All values in the following table come from optB88-vdW calculations in CP2K and give the mean nearest-neighbour distance, density of states near the Fermi level and work function of 6 films that contain iridium.

| crystal | crystal structure | film | mean nearest-neighbour distance (Å) | DOS within 0.2 eV of the Fermi level (states/eV per atom) | work function (eV) |
|---|---|---|---|---|---|
| YIrC2(010) | Amm2 | 11.6 Å | 1.85 | 0.177 | 4.297 |
| Ni3IrSi4(001) | – | 11 Å, Ir at the surface | 2.30 | 0.361 | 4.984 |
| NiPt2IrSi4(100) | – | 7 Å, Ni at the surface | 2.34 | 0.431 | 5.012 |
| Pt2IrRuSi4(100) | – | 7 Å, Ru at the surface | 2.37 | 0.562 | 4.970 |
| PtIrSi2(100) | – | 7 Å, Ir at the surface | 2.37 | 0.532 | 5.116 |
| Ir3W(0001) | P6_3/mmc | 6.6 Å | 2.66 | 0.683 | 5.625 |

The largest mean nearest-neighbour distance in the table belongs to Ir3W(0001) (2.66 Å), and the smallest to YIrC2(010) (1.85 Å). The density of states near the Fermi level and the mean nearest-neighbour distance broadly move together here, with a higher density of states near the Fermi level typically paired with a larger mean nearest-neighbour distance.